# Results for crystals that contain tellurium: shear modulus, Poisson's ratio and band gap

The table gives shear modulus, Poisson's ratio and band gap of 10 crystals that contain tellurium. These are calculated values, obtained with PBEsol+D3(BJ) in SIESTA. Mean atomic mass comes from the chemical formula, not from the calculations.

| crystal | structure | shear modulus (GPa) | mean atomic mass (u) | Poisson's ratio | band gap (eV) |
|---|---|---|---|---|---|
| HgTe | zinc blende | 13.4 | 164.1 | 0.385 | 0.00 |
| HgTe | wurtzite | 10.6 | 164.1 | 0.404 | 0.00 |
| Ga4TeSeS2 | P3m1 | 25.9 | 68.7 | 0.235 | 0.20 |
| Mg4CdTeS4 | R3m | 5.9 | 46.5 | 0.448 | 0.74 |
| Mg2HgTe2Se | I-4m2 | 11.0 | 97.2 | 0.384 | 1.01 |
| Zn4Te2SeS | P-42m | 22.9 | 78.5 | 0.326 | 1.10 |
| Zn4TeSeS2 | P-42m | 27.1 | 66.5 | 0.330 | 1.26 |
| Zn5Te2S3 | I-4m2 | 24.6 | 67.8 | 0.335 | 1.26 |
| Ca4Te3Se | Pm-3m | 30.8 | 77.8 | 0.240 | 1.53 |
| Na5Li3Te4 | P-43m | 11.8 | 53.8 | 0.296 | 2.57 |

Crystals with a higher Poisson's ratio mostly have a lower shear modulus. Zn5Te2S3 and Na5Li3Te4 do not fit. With 0.335 against 0.296, Zn5Te2S3 has the higher Poisson's ratio. Its shear modulus, 24.6 GPa, is nonetheless higher than that of Na5Li3Te4, 11.8 GPa. For crystals that contain mercury (3 of them), the average Poisson's ratio is 0.391. For the others it is 0.316.

Expect the PBEsol+D3(BJ) band gaps to be smaller than measured gaps, as is usual for this method.